# Calculated degree of spin polarisation near the Fermi level and lattice parameter a of crystals with the bcc structure

The table lists the degree of spin polarisation near the Fermi level and lattice parameter a of 6 crystals with the bcc structure, calculated with r2SCAN in the unnamed code.

| crystal | degree of spin polarisation (%) | a (Å) |
|---|---|---|
| Ti | 11.0 | 3.25 |
| Ir | 25.5 | 3.09 |
| Rh | 33.6 | 3.06 |
| Fe | 66.5 | 2.86 |
| Co | 71.6 | 2.80 |
| Mn | 77.2 | 2.78 |

Across the table the degree of spin polarisation near the Fermi level ranges from 11.0 % for Ti to 77.2 % for Mn. Without exception, the lattice parameter a falls as the degree of spin polarisation near the Fermi level rises across the table.